The table lists minimum optical phonon frequency and mean nearest-neighbour distance for 11 crystals of three elements, calculated with PET-OMat-S in UPET 0.3.1.

```
crystal,structure,min. optical phonon at Γ (cm⁻¹),mean nearest-neighbour distance (Å)
BaAl2In2,Imm2,37.7,2.9706
TiNb3N4,Imm2,206.0,2.2114
Mn4Ni5Pt,P4/mmm,68.8,2.5011
TiNbMo2,Imm2,161.9,2.7164
LaCrGe2,Cmcm,46.2,2.6896
Sr2Zn5Ag5,P6mm,56.4,2.8008
Cr3TeO8,Pm,-60.0,1.9270
Al2NiCu,Heusler,142.8,2.5334
WTeO6,P2_1,19.6,1.9208
Ti8Ge7C,F-43m,-74.2,2.3647
NiMoSi,half-Heusler,222.4,2.4188
```

The minimum optical phonon frequency spans -74.2 cm⁻¹ (Ti8Ge7C) to 222.4 cm⁻¹ (NiMoSi). Across these entries the minimum optical phonon frequency and the mean nearest-neighbour distance vary without a clear pattern between them. Mean minimum optical phonon frequency: 144.7 cm⁻¹ for the 3 crystals that contain nickel, 49.2 cm⁻¹ for the rest. Imaginary frequencies appear in the table as negative values, and their presence means the structure is not stable in this form.